On the Debye temperature and volume per atom of crystals that contain scandium

The table below lists the Debye temperature and volume per atom of 10 crystals that contain scandium, which I calculated with PET-MAD-S 1.6 in UPET. Unlike the other values, the mean atomic mass follows from the chemical formula and not from the calculations.

| crystal | structure | elastic Debye temperature (K) | volume per atom (Å³) | mean atomic mass (u) |
|---|---|---|---|---|
| Sc4AlN5 | I4/m | 926.0 | 10.7 | 27.68 |
| ScAl3Ga2N6 | Cm | 705.4 | 11.4 | 29.12 |
| Sc3GaN4 | R-3m | 763.6 | 10.8 | 32.58 |
| ScAl2InN4 | R3m | 779.7 | 10.1 | 33.72 |
| ScV2N2Cl | P-6m2 | 631.7 | 12.2 | 35.05 |
| Sc5InN6 | Cm | 552.2 | 13.5 | 35.30 |
| Y2Sc4AlGaN8 | P1 | 708.1 | 11.7 | 35.40 |
| ScAlCu2SeS3 | P1 | 284.8 | 20.3 | 46.77 |
| LaSc2S4Br | P4/mmm | 242.3 | 29.7 | 54.62 |
| ScHfVW2Mo | Cm | 317.9 | 17.7 | 123.00 |

If I compare two crystals from the table, the one with the larger volume per atom more often than not has the lower Debye temperature. I would point to Sc4AlN5 and ScAl2InN4 as a case that goes against this. Although Sc4AlN5 has the larger volume per atom (10.7 Å³, compared with 10.1 Å³), its Debye temperature (926.0 K) is higher than that of ScAl2InN4 (779.7 K). Among the 7 crystals that contain nitrogen, the Debye temperature averages 723.8 K. Among the others it averages 281.7 K. At one end of the range in Debye temperature stands Sc4AlN5 with 926.0 K, at the other LaSc2S4Br with 242.3 K.